## Table of films that contain cobalt with mean nearest-neighbour distance, density of states near the Fermi level and work function

Below are mean nearest-neighbour distance, density of states near the Fermi level and work function for 9 films that contain cobalt. All numbers come from our own PBE calculations in SIESTA.

```
crystal         crystal structure                     film  mean nearest-neighbour distance (Å)  DOS within 0.2 eV of the Fermi level (states/eV per atom)  work function (eV)
CoNiSiGe(001)                P2_1                    9.2 Å                                2.347                                                        0.5               4.308
LaCo2B2(100)               I4/mmm                    3.6 Å                                2.090                                                        0.5               3.305
CoCu2(100)                 I4/mmm                    6.1 Å                                2.420                                                        0.9               4.155
CoTe2(110)                   Pa-3                    4.4 Å                                2.482                                                        1.0               4.603
Cr3Co5W2(110)                   –    9 Å, W at the surface                                2.459                                                        1.2               4.295
CoNi2CuIr(001)                  –  12 Å, Ir at the surface                                2.454                                                        1.3               4.841
Co3PdPt2(110)                   –  11 Å, Pd at the surface                                2.576                                                        1.4               4.518
Co3Pt2Si(110)                   –  11 Å, Si at the surface                                2.545                                                        1.4               4.316
CoNi3PtRu(100)                  –  13 Å, Ru at the surface                                2.512                                                        1.4               4.877
```

The table shows the density of states near the Fermi level mostly following the mean nearest-neighbour distance: larger mean nearest-neighbour distance, higher density of states near the Fermi level. Compare CoTe2(110) with CoNi2CuIr(001): the mean nearest-neighbour distance of CoTe2(110) is larger (2.482 Å against 2.454 Å), and still its density of states near the Fermi level is lower, at 1.0 states/eV per atom against 1.3 states/eV per atom. The mean nearest-neighbour distance spans from 2.090 Å for LaCo2B2(100) to 2.576 Å for Co3PdPt2(110).